### Band gap, electron affinity and ionisation energy of films that contain sulfur

We calculated the band gap, electron affinity and ionisation energy of 6 films that contain sulfur with rVV10, using Quantum ESPRESSO 7.5, and the results are collected in the following table. The crystal structures had previously been relaxed with PBEsol.

```
crystal	crystal structure	film	band gap (eV)	electron affinity (eV)	ionisation energy (eV)
Al2CS(11-20)	R3m	6.9 Å	1.2	3.8	4.975
KCSN(010)	–	13 Å, S at the surface	4.0	2.0	6.020
K4TeC4S3N4(010)	–	13 Å, Te at the surface	3.5	2.1	5.614
Cd2SeS(11-20)	P3m1	8.4 Å	1.6	4.4	6.041
SnPbSeS(11-20)	R3m	8.4 Å	1.0	3.7	4.662
Sb2TeSeS(010)	P2_1/m	8.1 Å	1.1	3.9	5.021
```

Crystals with a larger band gap tend to have a higher ionisation energy as well. Not all crystals follow this pattern. The band gap is larger for Al2CS(11-20) (1.2 eV) than for Sb2TeSeS(010) (1.1 eV), whereas the ionisation energy of Al2CS(11-20) (4.975 eV) is lower than that of Sb2TeSeS(010) (5.021 eV).